This table collects 10 crystals that contain gallium together with their band gaps. The values come from calculations with HSE06@PBE, run in GPAW 26.7.0. The crystal structures themselves come from an earlier relaxation with r2SCAN+rVV10, a separate method. The mean atomic mass is worked out from the formula, not from the calculations.

| crystal | band gap (eV) | mean atomic mass (u) |
|---|---|---|
| Ga2SeS (P-6m2) | 2.00 | 62.62 |
| GaInN2 (P-62m) | 1.36 | 53.14 |
| GaBAsP (R3m) | 1.37 | 46.61 |
| GaN (P-6m2) | 2.59 | 41.87 |
| GaN (P6_3/mmc) | 2.55 | 41.87 |
| AlGa2N3 (Fmm2) | 2.27 | 34.74 |
| GaBN2 (Aem2) | 3.86 | 27.14 |
| GaBN2 (P-62m) | 3.55 | 27.14 |
| GaBN2 (P3m1) | 2.17 | 27.14 |
| GaB2N3 (Fmm2) | 4.09 | 22.23 |

Crystals with a higher mean atomic mass mostly have a smaller band gap. Here is one case that does not fit: the mean atomic mass is 41.87 u for GaN (P-6m2) and 27.14 u for GaBN2 (P3m1), while the band gap is 2.59 eV for GaN (P-6m2) and 2.17 eV for GaBN2 (P3m1), so GaN (P-6m2) has the larger band gap of the two. Of all the crystals in the table, GaB2N3 has the largest band gap, 4.09 eV, and GaInN2 has the smallest, 1.36 eV.